**Maximum gap near the Fermi level and distance to the site's neighbours of point defects in crystals that contain tin**

Here we look at 10 point defects in crystals that contain tin. Their maximum gap near the Fermi level and distance to the site's neighbours were calculated with r2SCAN+rVV10 in the unnamed plane-wave code and are given in the table.

| crystal | crystal structure | defect | max. gap near the Fermi level (eV) | mean distance to neighbours (Å) |
|---|---|---|---|---|
| SnS2 | P6_3mc | Pt-doped, cell of 24 atoms | 1.541 | 2.4054 |
| BaSnO3 | cubic perovskite | Ga-doped, cell of 40 atoms | 1.818 | 2.0296 |
| SnSb2Te4 | R-3m | Se-doped, cell of 28 atoms | 0.413 | 2.8200 |
| SiSn6O8 | F-43m | Pb-doped, cell of 30 atoms | 1.453 | 2.2255 |
| SnS | Pnma | Ca-doped, cell of 32 atoms | 1.059 | 2.7955 |
| Si2Ge3Sn | Cm | Al-doped, cell of 36 atoms | 0.454 | 2.4835 |
| SnSe2 | CdI2 type | Pb-doped, cell of 27 atoms | 0.223 | 2.8009 |
| Sn4Se7S | – | Sb-doped, sheet, cell of 36 atoms | 0.419 | 2.9152 |
| Cu2ZnSnS4 | I-42m | Ru-doped, cell of 40 atoms | 0.281 | 2.2511 |
| Sn3F8 | P2_1/c | In-doped, cell of 44 atoms | 3.646 | 2.0863 |

Of the crystals in the table, Sb-doped Sn4Se7S has the largest distance to the site's neighbours, at 2.9152 Å, and Ga-doped BaSnO3 has the smallest distance to the site's neighbours, at 2.0296 Å. The distance to the site's neighbours and the maximum gap near the Fermi level mostly move in opposite directions here. The tendency does not hold everywhere. Compare Ca-doped SnS and Ru-doped Cu2ZnSnS4: the distance to the site's neighbours is 2.7955 Å for Ca-doped SnS and 2.2511 Å for Ru-doped Cu2ZnSnS4, while the maximum gap near the Fermi level is 1.059 eV for Ca-doped SnS and 0.281 eV for Ru-doped Cu2ZnSnS4, so the maximum gap near the Fermi level of Ca-doped SnS is larger. We find a further case in Sb-doped Sn4Se7S and Pb-doped SnSe2. With 2.9152 Å, the distance to the site's neighbours of Sb-doped Sn4Se7S is larger than the 2.8009 Å of Pb-doped SnSe2, yet the maximum gap near the Fermi level of Sb-doped Sn4Se7S, 0.419 eV, is larger than that of Pb-doped SnSe2, 0.223 eV.